The table below lists the minimum optical phonon frequency, elastic constant C13 and elastic constant C12 of 12 crystals that contain calcium, as I calculated them with PBEsol in VASP 6.6.1.

| crystal | structure | min. optical phonon at Γ (cm⁻¹) | C13 (GPa) | C12 (GPa) |
|---|---|---|---|---|
| CaZn3O4 | R-3m | 88.9 | 108.4 | 132.5 |
| CaAuAs | P6_3mc | 50.0 | 28.4 | 88.0 |
| BaCaO2 | P-6m2 | 124.7 | 36.0 | 71.0 |
| CaCu2SnSe4 | I-42m | 33.9 | 49.2 | 57.2 |
| CaAlSbO | P6_3mc | 56.0 | 29.7 | 42.1 |
| Ca4PdS6 | R-3c | 39.5 | 27.8 | 38.8 |
| CaCu2Si2 | I4/mmm | 106.6 | 75.1 | 30.6 |
| CaMg2Sb2 | P-3m1 | 77.6 | 23.2 | 29.7 |
| Ca3Bi2 | P-3m1 | 60.7 | 27.4 | 26.7 |
| Ca6SiSnO2 | P4/mmm | 54.0 | 29.9 | 24.8 |
| Ca4As2O | I4/mmm | 103.7 | 30.1 | 22.4 |
| SrCaLi2H6 | P4/mmm | 103.0 | 9.6 | 11.1 |

Sorting the crystals by minimum optical phonon frequency does not bring their elastic constant C13 into any recognisable order. In this table the highest minimum optical phonon frequency belongs to BaCaO2, with 124.7 cm⁻¹, and the lowest minimum optical phonon frequency to CaCu2SnSe4, with 33.9 cm⁻¹.